Crystals of four elements: density of states near the Fermi level, band gap, density and volume per atom

We look at 11 crystals of four elements. Their density of states near the Fermi level, band gap, density and volume per atom were calculated with LAK. The code was VASP 6.6.1.

```
crystal      structure  DOS within 0.2 eV of the Fermi level (states/eV per atom)  band gap (eV)  density (g/cm³)  volume per atom (Å³)
Zr2HfTaSi4        Pmm2                                                       0.42           0.00              7.6                  17.9
Sr2TiBiO6        Fm-3m                                                       0.19           0.00              6.1                  14.3
Ti4AlPbC2        P-6m2                                                       0.34           0.00              6.2                  15.1
Ga3SbPN           P3m1                                                       0.15           0.00              5.0                  20.8
CoRuSiGe          P4mm                                                       0.53           0.00              8.2                  13.1
Zr3NbSi2Ge2         Pm                                                       0.41           0.00              6.5                  18.1
Sr2NbBiO6       P4/mmm                                                       0.12           0.00              6.1                  15.7
BaSrTa2O6       P4/mmm                                                       0.26           0.00              8.2                  13.8
LaTi2BiO6       P4/mmm                                                       0.66           0.00              7.0                  12.8
TiTaCo5Ru         Pmm2                                                       0.86           0.00             10.4                  12.5
TiTaSiGe            Pm                                                       0.50           0.00              8.6                  15.9
```

As a rule, a higher density of states near the Fermi level comes with a higher density. The rule is not strict. Compare LaTi2BiO6 with BaSrTa2O6. LaTi2BiO6 has the higher density of states near the Fermi level: 0.66 states/eV per atom against 0.26 states/eV per atom. Its density is lower, though: 7.0 g/cm³ against 8.2 g/cm³. The mean density is 8.7 g/cm³ for the 4 crystals that contain tantalum, and 6.4 g/cm³ for the others.